Mean nearest-neighbour distance and surface energy of films with (100) faces

We calculate the mean nearest-neighbour distance and surface energy of 10 films with (100) faces. We use MACE-MPA-0 and run the calculations in MACE. The table below shows the results.

\begin{tabular}{lrrrr}
\hline
crystal & crystal structure & film & mean nearest-neighbour distance (Å) & surface energy (J/m²) \\
\hline
BaMgGe(100) & P4/nmm & 6.9 Å & 3.00 & 0.691 \\
Zr4ZnPt(100) & C2/m & 10.7 Å & 2.81 & 1.904 \\
Cd5TeSe4(100) & I-4m2 & 4.5 Å & 2.63 & 0.193 \\
ScVAlAs(100) & Pmn2\_1 & 5.6 Å & 2.56 & 1.017 \\
LuNi2Ge2(100) & I4/mmm & 4.0 Å & 2.43 & 1.249 \\
BaSrZrTiO6(100) & I-4 & 5.7 Å & 2.04 & 0.733 \\
SrCu2O3(100) & Pmmn & 8.0 Å & 2.00 & 0.694 \\
FeCoB2(100) & I-4m2 & 4.4 Å & 1.94 & 2.784 \\
GaAlN2(100) & Pmn2\_1 & 7.9 Å & 1.87 & 1.820 \\
B3AsN2(100) & Imm2 & 4.3 Å & 1.63 & 0.281 \\
\hline
\end{tabular}

We find no clear link between the mean nearest-neighbour distance and the surface energy in these crystals. B3AsN2(100) shows the smallest mean nearest-neighbour distance, 1.63 Å. BaMgGe(100) shows the largest, 3.00 Å.